Films that contain potassium compared by mean nearest-neighbour distance and surface energy

Calculations with PET-OMat-S, run in UPET, supplied the mean nearest-neighbour distance and surface energy of the 12 films that contain potassium collected in the table below.

```
crystal          crystal structure    film  mean nearest-neighbour distance (Å)  surface energy (J/m²)
KYS2(11-20)                   R-3m  10.1 Å                                 2.80                  0.665
KLi2PS4(100)                 I-42m   6.5 Å                                 2.28                  0.197
KNi2Se2(101)                I4/mmm  11.1 Å                                 2.53                  0.297
K2WCl6(111)                  Fm-3m  11.5 Å                                 2.62                  0.043
KBr(001)                 rock salt  13.4 Å                                 3.33                  0.099
KIO4(001)                   I4_1/a   6.5 Å                                 1.98                  0.142
KAlMo2O8(10-10)              P-3m1   4.9 Å                                 1.80                  1.814
K4ZnP2(11-20)                 R-3m   5.6 Å                                 2.78                  0.223
K2NaCl3(110)                I4/mmm   9.3 Å                                 2.92                  0.094
KNaCl2(11-20)                 R-3m   6.4 Å                                 2.86                  0.252
K2TaAgS4(010)                 Fddd  10.1 Å                                 2.54                  0.195
K5AuSb2(10-10)                R-3m   6.9 Å                                 3.12                  0.294
```

The surface energy spans a range from 0.043 J/m² for K2WCl6(111) up to 1.814 J/m² for KAlMo2O8(10-10). The mean nearest-neighbour distance and the surface energy show no clear connection in this table.